# Calculated electron affinity, ionisation energy and minimum direct gap for films that contain tellurium

We ran r2SCAN+D4 calculations in the unnamed code on 6 films that contain tellurium, and the table shows the resulting electron affinity, ionisation energy and minimum direct gap.

| crystal | crystal structure | film | electron affinity (eV) | ionisation energy (eV) | minimum direct gap (eV) |
|---|---|---|---|---|---|
| LaBiTeO2(100) | I4mm | 8.1 Å | 2.2 | 4.02 | 1.80 |
| CdTe(110) | zinc blende | 7.0 Å | 3.6 | 5.48 | 1.92 |
| BeTe(110) | zinc blende | 9.9 Å | 3.5 | 5.52 | 2.68 |
| Mg2Zn3Te5(010) | R3m | 6.6 Å | 3.3 | 5.72 | 2.57 |
| ZnTe(110) | zinc blende | 6.6 Å | 3.6 | 5.43 | 2.31 |
| ZnBe3TeSe2S(010) | Cm | 7.6 Å | 3.9 | 6.36 | 2.43 |

Sorting the table by ionisation energy shows the minimum direct gap mostly rising with it, so crystals with a higher ionisation energy usually have a larger minimum direct gap. The tendency does not hold for ZnBe3TeSe2S(010) and BeTe(110). Although the ionisation energy of ZnBe3TeSe2S(010) is higher (6.36 eV against 5.52 eV), its minimum direct gap is smaller than that of BeTe(110) (2.43 eV against 2.68 eV). If we separate out the 3 crystals that contain zinc, their mean ionisation energy is 5.84 eV, against 5.01 eV for the remainder of the table.